This table covers 11 crystals that contain chlorine. Their minimum direct gaps were calculated in GPAW at the HSE06@PBE level. Structural relaxation was done separately, with PBE+D3(BJ). Unlike the other columns, the mean atomic mass follows directly from the formula.

```
crystal     structure  mean atomic mass (u)  minimum direct gap (eV)
AgBiAsCl          R3m                106.81                      1.5
Re3Se4Cl          P-1                113.75                      1.9
LuTlAsCl          R3m                122.43                      3.1
CdHg3Cl8        P-42m                 83.15                      3.1
CdPtCl6          R-3m                 65.02                      3.2
TaBiCl8            P2                 67.35                      3.5
Cd2HgCl6         C2/m                 70.90                      4.0
HfCl2F2          Cmmm                 57.48                      5.0
Rb2CaH2Cl2     P4/mmm                 40.56                      5.0
MgCl2            Cmcm                 31.74                      5.3
Mg2Br3Cl         P2/m                 53.96                      5.8
```

Broadly, a higher mean atomic mass goes with a smaller minimum direct gap in this set. LuTlAsCl runs against this trend: its mean atomic mass is higher than that of AgBiAsCl (122.43 u against 106.81 u), yet its minimum direct gap, at 3.1 eV, is larger than the 1.5 eV of AgBiAsCl. Of all entries, Mg2Br3Cl has the largest minimum direct gap, at 5.8 eV, and AgBiAsCl the smallest, at 1.5 eV.

Some of these crystals exist only on paper, and calculations like these cannot tell which ones can be made.